Calculations with WC in GPAW 26.7.0 gave the degree of spin polarisation near the Fermi level and Fermi velocity shown here. The table contains 6 crystals that contain silver. The structures used here come from an earlier relaxation with PBE. The mean atomic mass was taken from the formula, not from the calculations.

| crystal | structure | degree of spin polarisation (%) | mean Fermi velocity (×10⁵ m/s) | mean atomic mass (u) |
|---|---|---|---|---|
| AgRu | WC type | 0.18 | 3.2 | 104.5 |
| CoAg | WC type | 72.04 | 3.1 | 83.4 |
| Co2NiAg | P4mm | 65.94 | 2.9 | 71.1 |
| CoAg2Pb | Heusler | 68.92 | 2.7 | 120.5 |
| AlCoAgPt | P4mm | 55.91 | 2.7 | 97.2 |
| AlCoAg2 | Heusler | 68.19 | 2.7 | 75.4 |

The highest degree of spin polarisation near the Fermi level in the table belongs to CoAg, at 72.04 %. The lowest belongs to AgRu, at 0.18 %. In this table, the degree of spin polarisation near the Fermi level does not follow the Fermi velocity in any clear way.